**Computed mean nearest-neighbour distance and band gap for a set of sheets that contain lead**

Listed below are the mean nearest-neighbour distance and band gap of 15 sheets that contain lead, as calculated using rev-vdW-DF2 and the VASP code.

| crystal | form | mean nearest-neighbour distance (Å) | band gap (eV) |
|---|---|---|---|
| Ge2PbC3 | 2 layers | 1.9622 | 0.00 |
| Si2Pb3C3 | single layer | 2.0482 | 0.00 |
| SiSnPbC | 3 layers | 2.2147 | 0.00 |
| SiPb3C2 | single layer | 2.2580 | 0.00 |
| TiPbS3 | single layer | 2.5316 | 0.00 |
| Ga2GePbTe2 | single layer | 2.6244 | 0.00 |
| Sn2Pb2SeS5 | single layer | 2.6559 | 0.00 |
| ZrPbBr6 | 2 layers | 2.6917 | 2.63 |
| Pb4SeS3 | single layer | 2.7985 | 0.94 |
| HgPbTe2 | parallel, Te over Te | 2.9115 | 0.25 |
| PbCl2 | parallel, Cl over Cl | 2.9190 | 3.00 |
| PbBi2Se4 | 2 layers | 2.9555 | 0.47 |
| PbBr2 | 4 layers | 3.0519 | 2.48 |
| PbSb2Te4 | parallel, Te over a deeper Te | 3.1016 | 0.39 |
| PbI2 | 4 layers | 3.2450 | 2.23 |

Crystals with a larger band gap tend to have a larger mean nearest-neighbour distance as well. Not all crystals follow this pattern. The band gap is larger for ZrPbBr6 (2.63 eV) than for PbSb2Te4 (0.39 eV), whereas the mean nearest-neighbour distance of ZrPbBr6 (2.6917 Å) is smaller than that of PbSb2Te4 (3.1016 Å). The mean nearest-neighbour distance ranges from 1.9622 Å for Ge2PbC3 to 3.2450 Å for PbI2.